Table of density, maximum zone-centre phonon frequency without LO shift, mean nearest-neighbour distance and minimum optical phonon frequency, crystals that contain protactinium

The table lists the density, maximum zone-centre phonon frequency without LO shift, mean nearest-neighbour distance and minimum optical phonon frequency of 8 crystals that contain protactinium. All values were calculated with PBEsol in the unnamed code.

| crystal | structure | density (g/cm³) | max. phonon at Γ, no LO shift (cm⁻¹) | mean nearest-neighbour distance (Å) | min. optical phonon at Γ (cm⁻¹) |
|---|---|---|---|---|---|
| PaYO4 | I4_1/amd | 8.426 | 655.20 | 2.2877 | 138 |
| PaNa3F8 | I4/mmm | 4.645 | 532.89 | 2.2548 | 50 |
| PaCl4 | I4_1/amd | 4.814 | 298.68 | 2.6586 | 26 |
| PaBr4 | I4_1/amd | 6.014 | 189.70 | 2.8100 | 11 |
| PaIr3 | Cu3Au type | 20.378 | 173.02 | 2.8549 | 130 |
| PaSb2 | P4/nmm | 9.985 | 164.62 | 3.0808 | 56 |
| PaInRu2 | Heusler | 12.654 | 162.76 | 2.8584 | 98 |
| PaPt3 | P6_3/mmc | 19.274 | 158.86 | 2.8238 | 56 |

Of all entries, PaIr3 shows the highest density, 20.378 g/cm³. At the other end is PaNa3F8, with 4.645 g/cm³. A larger mean nearest-neighbour distance usually goes with a higher density in this table. PaSb2 goes against this. Its mean nearest-neighbour distance is larger than that of PaIr3 (3.0808 Å against 2.8549 Å). Yet its density is lower (9.985 g/cm³ against 20.378 g/cm³).